Heat capacity at 300 K, elastic constant C12 and Grüneisen parameter for a set of crystals of two elements

UPET 0.3.1 calculations with PET-OMAD-S gave the heat capacity at 300 K, elastic constant C12 and Grüneisen parameter of the 12 crystals of two elements in the table.

| crystal | structure | isobaric heat capacity at 300 K (J/(K·mol of atoms)) | C12 (GPa) | Grüneisen parameter at 300 K |
|---|---|---|---|---|
| Ag2F | CdI2 type | 24.9 | 70 | 2.2 |
| HfCd | P4/nmm | 25.2 | 35 | 2.1 |
| CuI | zinc blende | 24.6 | 43 | 1.3 |
| InNi | CsCl type | 25.3 | 113 | 2.8 |
| SrF2 | fluorite | 23.4 | 47 | 1.8 |
| Li3Sb | Fm-3m | 23.1 | 27 | 1.6 |
| VRh3 | Cu3Au type | 23.8 | 190 | 2.4 |
| HgF2 | fluorite | 24.6 | 85 | 2.6 |
| ZrB2 | P6/mmm | 16.7 | 49 | 1.4 |
| Ti3Pt | Pm-3n | 23.6 | 103 | 1.7 |
| PdAs2 | Pa-3 | 23.6 | 71 | 1.6 |
| AuPt | P4/mmm | 25.0 | 168 | 2.9 |

A larger Grüneisen parameter generally goes with a higher heat capacity at 300 K here, though not in every case. Not every pair fits. Although the Grüneisen parameter of SrF2 is larger than that of CuI (1.8, 1.3), its heat capacity at 300 K, 23.4 J/(K·mol of atoms), is lower than the 24.6 J/(K·mol of atoms) of CuI. The Grüneisen parameter ranges from 1.3 for CuI to 2.9 for AuPt.